### A table of crystals of space group Immm with their mean nearest-neighbour distance and density of states near the Fermi level

Below are the mean nearest-neighbour distance and density of states near the Fermi level of 8 crystals of space group Immm. We calculated them with PBEsol, using GPAW. One column is different: the mean atomic mass is taken from the formula, not from the calculations.

| crystal | mean nearest-neighbour distance (Å) | mean atomic mass (u) | DOS within 0.2 eV of the Fermi level (states/eV per atom) |
|---|---|---|---|
| Ni2IrSi6 | 2.35 | 53.1 | 0.158 |
| BaY2MnO5 | 2.21 | 50.0 | 0.217 |
| TaNb2C3 | 2.22 | 67.1 | 0.330 |
| Ta2NbV2C5 | 2.15 | 61.7 | 0.442 |
| Y2AlSi2 | 2.66 | 52.2 | 0.475 |
| Ba3Al2Si2 | 2.94 | 74.6 | 0.525 |
| Pt2W | 2.72 | 191.3 | 0.552 |
| Pt2Mo | 2.72 | 162.0 | 0.605 |

The density of states near the Fermi level ranges from 0.158 states/eV per atom for Ni2IrSi6 to 0.605 states/eV per atom for Pt2Mo. Compare the mean atomic mass with the density of states near the Fermi level. In most cases the crystal whose mean atomic mass is higher also has the higher density of states near the Fermi level. Compare TaNb2C3 and Y2AlSi2. TaNb2C3 has the higher mean atomic mass, 67.1 u against 52.2 u. But its density of states near the Fermi level, 0.330 states/eV per atom, is lower than the 0.475 states/eV per atom of Y2AlSi2. Ni2IrSi6 has a mean atomic mass of 53.1 u, and Y2AlSi2 one of 52.2 u. That is nearly the same. Yet the density of states near the Fermi level is 0.158 states/eV per atom for Ni2IrSi6 and 0.475 states/eV per atom for Y2AlSi2.